## Effective electron mass and volume per atom across crystals of three elements

For each of 13 crystals of three elements, we calculated the effective electron mass and volume per atom with HSE06, using the unnamed code.

```
crystal,electron mass (mₑ),volume per atom (Å³)
MgHgTe2 (I-42d),0.12,34.52
Pb2TeSe (P4/mmm),0.15,32.15
ScCuTe2 (I-42d),1.12,30.83
ScAgSe2 (I-42d),0.93,27.96
MgCdS2 (P3m1),0.22,24.09
AlGaS5 (I-4),0.60,21.34
SbNO (I2_12_12_1),0.46,20.55
CaCu2Se2 (P-3m1),0.15,19.93
BaNiO2 (Cmcm),0.69,15.75
CaPbO3 (R-3),0.38,14.35
HgCN2 (R-3m),0.47,14.12
SrNb6O16 (Amm2),0.60,12.77
TeSeO6 (R-3),0.55,10.34
```

The effective electron mass ranges from 0.12 mₑ for MgHgTe2 to 1.12 mₑ for ScCuTe2. Across the table, the volume per atom does not follow the effective electron mass in any obvious way.